### Computed values of density and volume per atom for crystals of two elements

For this report I calculated the density and volume per atom of 9 crystals of two elements with RPBE+D3(BJ), using the unnamed code, and the results are collected in the table. I added the mean atomic mass for comparison. It is taken from the formula and is not an output of the calculations.

```
crystal   structure  density (g/cm³)  volume per atom (Å³)  mean atomic mass (u)
PbF2       fluorite              8.1                  16.7                 81.73
MnPt         P4/mmm             16.1                  12.9                125.01
MoP         WC type              8.5                  12.4                 63.46
FePt         P4/mmm             16.9                  12.3                125.46
ZrN       rock salt              8.2                  10.7                 52.62
AlNi3    Cu3Au type              8.5                   9.9                 50.77
TaN       rock salt             16.8                   9.6                 97.48
ZrB2         P6/mmm              6.9                   9.1                 37.61
BN         wurtzite              3.6                   5.8                 12.41
```

There is a rough trend in the table. The crystals with a larger volume per atom usually also have a higher mean atomic mass. I noticed at least one case that does not fit. With 16.7 Å³, the volume per atom of PbF2 is larger than the 12.3 Å³ of FePt, but the mean atomic mass of PbF2 is lower, at 81.73 u against 125.46 u. I split the table into the 3 crystals that contain nitrogen and the rest. The first group has a mean volume per atom of 8.7 Å³, the second one of 12.2 Å³.